Below are the maximum shift of a host atom, density of states near the Fermi level and outward shift of the neighbours of 9 point defects in crystals that contain carbon. The values come from r2SCAN calculations done in VASP 6.6.1, not from measurement.

```
crystal,crystal structure,defect,max. shift of a host atom (Å),DOS within 0.4 eV of the Fermi level (states/eV per atom),mean outward shift of neighbours (Å)
Si5C,P-6m2,"Si-on-C antisite, cell of 36 atoms",0.3,0.09,0.3
WSiC2,P3m1,"W-on-Si antisite (site 1 of 2), cell of 32 atoms",0.3,0.31,0.1
TiVCN,P4/mmm,"N-on-C antisite, cell of 32 atoms",0.1,0.50,0.1
Hf3TiC4,Pmmm,"Ti-on-Hf antisite (site 2 of 2), cell of 32 atoms",0.0,0.13,0.0
HfTaC2,R-3m,"Ta-on-Hf antisite, cell of 28 atoms",0.0,0.26,0.0
TaMoCN,P3m1,"C-on-N antisite (next to 6 Ta), cell of 32 atoms",0.0,0.33,0.0
TaNbCN,R3m,"Ta-on-Nb antisite, cell of 28 atoms",0.0,0.28,0.0
Ti5CN4,C2/m,"C-on-N antisite (site 2 of 2), cell of 30 atoms",0.0,0.34,0.0
TiNbC2,P4/mmm,"Ti-on-Nb antisite, cell of 32 atoms",0.0,0.28,0.0
```

The N-on-C antisite in TiVCN has the highest density of states near the Fermi level in the table, 0.50 states/eV per atom, and the Si-on-C antisite in Si5C the lowest, 0.09 states/eV per atom. Sorting by the density of states near the Fermi level does not put the outward shift of the neighbours in any recognisable order here. The mean density of states near the Fermi level is 0.36 states/eV per atom among the 4 crystals that contain nitrogen and 0.21 states/eV per atom among all others.